# Computed ionisation energy, band gap and electron affinity of films that contain silicon

For 18 films that contain silicon we compute the ionisation energy, band gap and electron affinity with PBE in CP2K 2026.2. The table gives the values.

```
crystal         crystal structure              film  ionisation energy (eV)  band gap (eV)  electron affinity (eV)
Si3Pb2C5(100)                  C2             7.5 Å                    3.68           0.35                     3.3
SiGe(100)                    Pmma  15.8 Å, H-capped                    4.17           0.83                     3.3
Si3Ge(001)                   C2/m  20.0 Å, H-capped                    4.40           0.80                     3.6
Si2Ge(100)                   C2/m  17.7 Å, H-capped                    4.58           0.90                     3.7
SiGe4Sn(11-20)               P3m1   6.1 Å, H-capped                    4.75           1.14                     3.6
Si3GeC4(010)                   Cm             7.1 Å                    4.83           0.33                     4.5
MgSiN2(100)                Pna2_1            13.3 Å                    4.85           2.17                     2.7
MgSiO3(0001)                  R-3             9.1 Å                    5.15           4.31                     0.8
Si3Sn(11-20)                 P3m1   6.1 Å, H-capped                    5.15           2.06                     3.1
SiC(110)              zinc blende   4.6 Å, H-capped                    5.25           2.94                     2.3
Si3SnC4(11-20)                R3m             6.4 Å                    5.30           0.45                     4.9
ZnSiN2(11-20)                P3m1             4.6 Å                    5.70           1.19                     4.5
HfSiO4(100)                 I-4m2             5.6 Å                    6.08           3.34                     2.7
Si2N2O(010)                Cmc2_1             5.5 Å                    6.56           3.03                     3.5
TaSi2BiO8(100)              I-4m2             3.4 Å                    6.79           1.92                     4.9
SiGeO4(010)              P2_12_12             7.0 Å                    7.21           2.59                     4.6
K2SiF6(110)                 Fm-3m             5.8 Å                    8.31           6.73                     1.6
SiO2(100)                  Pna2_1             5.1 Å                    8.57           6.14                     2.4
```

The largest value of the band gap belongs to K2SiF6(110) (6.73 eV) and the smallest to Si3GeC4(010) (0.33 eV). The table shows a tendency for the ionisation energy to increase with the band gap. A case that does not fit is the comparison of MgSiO3(0001) (band gap 4.31 eV, ionisation energy 5.15 eV) with TaSi2BiO8(100) (band gap 1.92 eV, ionisation energy 6.79 eV), where the larger band gap is accompanied by a lower ionisation energy. SiGe(100) and Si3GeC4(010) contradict the tendency too. The band gap is 0.83 eV for SiGe(100) and 0.33 eV for Si3GeC4(010), so SiGe(100) has the larger band gap, yet the ionisation energy of SiGe(100), at 4.17 eV, is lower than the value of 4.83 eV for Si3GeC4(010). The 6 crystals that contain oxygen have a mean band gap of 3.55 eV, and the others have one of 1.66 eV.